Listed below are the calculated band gaps of 12 crystals that contain tin. The calculations were done with PBE0@PBE in GPAW. The crystal structures used here had been relaxed beforehand with PBE. The mean atomic mass in the table is not a result of the calculations. It follows directly from the chemical formula.

| crystal | structure | mean atomic mass (u) | band gap (eV) |
|---|---|---|---|
| K2SnH6O6 | R-3 | 19.9 | 6.156 |
| SiSnCO6 | P2 | 28.3 | 5.109 |
| SnSiO4 | P-3m1 | 35.1 | 4.269 |
| Si6GeSn | P1 | 45.0 | 1.526 |
| Ca2HfSnO6 | Fm-3m | 47.3 | 5.881 |
| In2GeSnO7 | Cm | 48.5 | 3.823 |
| Ga2Cd3SnO8 | Cm | 51.7 | 2.544 |
| Hf3SnO8 | P-4m2 | 65.2 | 4.609 |
| Cs2SnCl6 | Fm-3m | 66.4 | 4.723 |
| HfSnS4 | I-4 | 70.9 | 3.322 |
| HfSn3C4 | P-43m | 72.8 | 3.307 |
| HfSnPb2O6 | R3m | 80.8 | 5.216 |

We find no clear connection between the band gap and the mean atomic mass for these crystals. Among the crystals in the table, K2SnH6O6 has the largest band gap (6.156 eV) and Si6GeSn has the smallest band gap (1.526 eV).